In this section we look at 7 crystals of space group P3m1, whose transverse speed of sound, shear modulus and minimum optical phonon frequency were calculated with AM05 in SIESTA and are given in the table below.

| crystal | transverse speed of sound (km/s) | shear modulus (GPa) | min. optical phonon at Γ (cm⁻¹) |
|---|---|---|---|
| TiHgN2 | 1.941 | 31 | 69.45 |
| CdCuS2 | 1.758 | 15 | 51.98 |
| AlGaInAs3 | 2.721 | 36 | 44.88 |
| Zn2HgS3 | 2.184 | 26 | 36.89 |
| Zn6Se5S | 2.217 | 25 | 33.53 |
| Cd2TeSe | 1.533 | 14 | 31.34 |
| Hg4Se3S | 1.278 | 13 | 19.38 |

The shear modulus is highest for AlGaInAs3, where it reaches 36 GPa, and lowest for Hg4Se3S, where it comes to 13 GPa. In most cases, a crystal with a higher transverse speed of sound also has a higher shear modulus, though this should be read as a tendency rather than a strict rule.

The tendency does not hold for Zn6Se5S and TiHgN2. With a higher transverse speed of sound (2.217 km/s against 1.941 km/s), Zn6Se5S still has a lower shear modulus (25 GPa against 31 GPa). The 3 crystals that contain selenium have a mean shear modulus of 17 GPa, while the remaining ones average 27 GPa.